For 13 crystals that contain cobalt, SevenNet-0 calculations in SevenNet yield the elastic constant C13, shear modulus and density shown in the table. We take the mean atomic mass from the formula. It is not a calculation result.

| crystal | C13 (GPa) | shear modulus (GPa) | density (g/cm³) | mean atomic mass (u) |
|---|---|---|---|---|
| CoNiRh (P3m1) | 151.47 | 71.3 | 9.95 | 73.51 |
| CoW (WC type) | 258.61 | 65.2 | 15.09 | 121.39 |
| Co3NiPd4 (R-3m) | 107.00 | 57.9 | 10.22 | 82.65 |
| NbCo10Mo (R-3) | 131.71 | 53.6 | 9.22 | 64.85 |
| TaNb2Co8Mo (P3m1) | 178.78 | 50.6 | 10.26 | 77.85 |
| MnFeCo3Ni3 (P-4m2) | 106.01 | 47.9 | 8.79 | 57.96 |
| FeCoNi (P3m1) | 64.77 | 44.6 | 9.03 | 57.82 |
| Co3Cu (R-3m) | 103.66 | 42.7 | 8.96 | 60.09 |
| Co2RhMo (P3m1) | 95.17 | 38.5 | 10.07 | 79.18 |
| Mn3Al3Co2 (P-6m2) | 54.26 | 38.2 | 5.61 | 45.45 |
| V2CoRuSi2 (R-3m) | 170.00 | 30.7 | 6.04 | 53.01 |
| Co3NiSiGe (P3m1) | 122.87 | 24.6 | 8.37 | 56.03 |
| In2Co (I4/mcm) | 44.20 | 18.8 | 8.35 | 96.19 |

A higher density usually goes with a higher shear modulus in this set. Compare TaNb2Co8Mo and CoNiRh. The density of TaNb2Co8Mo is higher, 10.26 g/cm³ against 9.95 g/cm³, yet its shear modulus of 50.6 GPa is lower than the 71.3 GPa of CoNiRh. CoNiRh has the highest shear modulus in the table, at 71.3 GPa, and In2Co the lowest, at 18.8 GPa.